### Densities of states near the Fermi level of crystals that contain aluminium

Here are 16 crystals that contain aluminium with their densities of states near the Fermi level. The values come from LDA (VWN) calculations run in FLEUR MaX-R8.1. The geometries used here were relaxed with PBEsol first. Mean atomic mass comes from the formula alone, not from the calculations.

\begin{tabular}{lrrr}
\hline
crystal & structure & mean atomic mass (u) & DOS within 0.2 eV of the Fermi level (states/eV per atom) \\
\hline
Sc2AlP3 & P-6m2 & 35 & 0.19 \\
TiAl & NiAs type & 37 & 1.19 \\
Al2Ni & CdI2 type & 38 & 0.42 \\
AlFe & CsCl type & 41 & 1.09 \\
SrAl2 & cubic Laves & 47 & 0.50 \\
Al3NiAg & P3m1 & 50 & 0.20 \\
Al2GaCu2 & P3m1 & 50 & 0.32 \\
La2AlRuO6 & R-3 & 50 & 0.48 \\
Al4Pt & Ccce & 61 & 0.38 \\
Al4NiCu2Pt & Pmmm & 61 & 0.25 \\
Al3Ni2Pt & Cmmm & 66 & 0.38 \\
NbAlCoRu & P4mm & 70 & 0.71 \\
Al3NiPtIr & P4mm & 88 & 0.31 \\
AlCuPt & P3m1 & 95 & 0.44 \\
AlIn2Sb3 & P-3m1 & 104 & 0.58 \\
AlCoIr2 & P3m1 & 118 & 1.13 \\
\hline
\end{tabular}

Mean atomic mass and density of states near the Fermi level don't follow each other in any obvious way here. The 5 crystals that contain nickel have a mean density of states near the Fermi level of 0.31 states/eV per atom, the others one of 0.64 states/eV per atom.